In this table you will find 18 crystals of space group Cmcm. I computed their formation energy and volume per atom with r2SCAN, running GPAW. Unlike the other values, the mean atomic mass follows from the chemical formula and not from the calculations.

| crystal | mean atomic mass (u) | formation energy (eV/atom) | volume per atom (Å³) |
|---|---|---|---|
| NaPF4 | 21.66 | −2.524 | 15.126 |
| SrTlI3 | 134.54 | −1.630 | 43.737 |
| InCl | 75.13 | −0.966 | 28.945 |
| VB | 30.88 | −0.894 | 9.031 |
| TlI | 165.64 | −0.869 | 39.986 |
| InI | 120.86 | −0.665 | 37.488 |
| Ti2Pd3 | 83.00 | −0.630 | 15.478 |
| CaSi | 34.08 | −0.603 | 23.806 |
| ZrHfAl6 | 53.95 | −0.491 | 17.069 |
| ZrNi | 74.96 | −0.471 | 16.523 |
| HfAl | 102.74 | −0.459 | 18.818 |
| CaAg | 73.97 | −0.310 | 26.838 |
| NiB | 34.75 | −0.235 | 7.921 |
| LiAgPdH2 | 44.65 | −0.190 | 10.844 |
| MgAg | 66.09 | −0.154 | 18.760 |
| LiAg | 57.41 | −0.124 | 16.828 |
| Pd3Mo2 | 102.23 | −0.023 | 15.032 |
| Ge3Pb | 106.27 | 0.134 | 27.052 |

If I compare two crystals from the table, the one with the larger volume per atom more often than not has the higher mean atomic mass. Not every pair fits. For CaSi and Pd3Mo2 the volume per atom is 23.806 Å³ and 15.032 Å³, the mean atomic mass 34.08 u and 102.23 u, so CaSi has the lower mean atomic mass in spite of its larger volume per atom. With 15.126 Å³ and 15.032 Å³, NaPF4 and Pd3Mo2 are almost equal in volume per atom. Their mean atomic mass, however, is 21.66 u and 102.23 u. If we sort the table by volume per atom, NiB comes at one end with 7.921 Å³ and SrTlI3 at the other with 43.737 Å³.